**The density of states near the Fermi level and bulk modulus of crystals of the CsCl type**

Below are calculated values for 8 crystals of the CsCl type. The table gives the density of states near the Fermi level and bulk modulus, computed with RPBE in VASP 6.6.1.

| crystal | DOS within 0.2 eV of the Fermi level (states/eV per atom) | bulk modulus (GPa) |
|---|---|---|
| AlRu | 0.833 | 196 |
| AlCo | 0.446 | 169 |
| PtSi | 0.359 | 176 |
| NiSi | 0.339 | 163 |
| ZnCu | 0.259 | 101 |
| TiRu | 0.256 | 205 |
| ZnAu | 0.246 | 102 |
| RuSi | 0.129 | 249 |

At the top of the range in density of states near the Fermi level is AlRu, with 0.833 states/eV per atom. At the bottom is RuSi, with 0.129 states/eV per atom. Across these crystals, the bulk modulus says little about the density of states near the Fermi level.